# Calculated lattice parameter a, minimum direct gap and density for crystals of space group R-3c

The table below lists 9 crystals of space group R-3c with their lattice parameter a, minimum direct gap and density, all of them calculated with PBEsol+D3(BJ) in SIESTA 5.4.2.

<table>
<tr><th>crystal</th><th>a (Å)</th><th>minimum direct gap (eV)</th><th>density (g/cm³)</th></tr>
<tr><td>Al2O3</td><td>4.772</td><td>6.119</td><td>4.0</td></tr>
<tr><td>MgCO3</td><td>4.654</td><td>5.500</td><td>3.0</td></tr>
<tr><td>LaAlO3</td><td>5.319</td><td>3.848</td><td>6.7</td></tr>
<tr><td>MgSiO3</td><td>4.991</td><td>3.643</td><td>3.3</td></tr>
<tr><td>LiNO3</td><td>4.665</td><td>3.210</td><td>2.5</td></tr>
<tr><td>Ga2O3</td><td>5.019</td><td>2.848</td><td>6.4</td></tr>
<tr><td>MgGeO3</td><td>5.141</td><td>2.253</td><td>4.5</td></tr>
<tr><td>In2O3</td><td>5.545</td><td>1.083</td><td>7.2</td></tr>
<tr><td>In2S3</td><td>6.584</td><td>0.686</td><td>5.0</td></tr>
</table>

The lattice parameter a and the density go the same way on the whole, in that the larger the one, the higher the other, as a rule rather than without fail. The tendency does not hold for every pair. In2S3 has the larger lattice parameter a (6.584 Å against 5.319 Å for LaAlO3), yet its density of 5.0 g/cm³ is lower than that of LaAlO3, at 6.7 g/cm³. Take Al2O3 4.772 Å, Ga2O3 5.019 Å, In2O3 5.545 Å: only one element changes, down its group, and the lattice parameter a climbs steadily along the way. With lattice parameters a of 4.991 Å and 5.019 Å, MgSiO3 and Ga2O3 are practically level, while their densities, 3.3 g/cm³ and 6.4 g/cm³, differ clearly. In2S3 comes out with the largest lattice parameter a in the table, 6.584 Å, while MgCO3 has the smallest, 4.654 Å.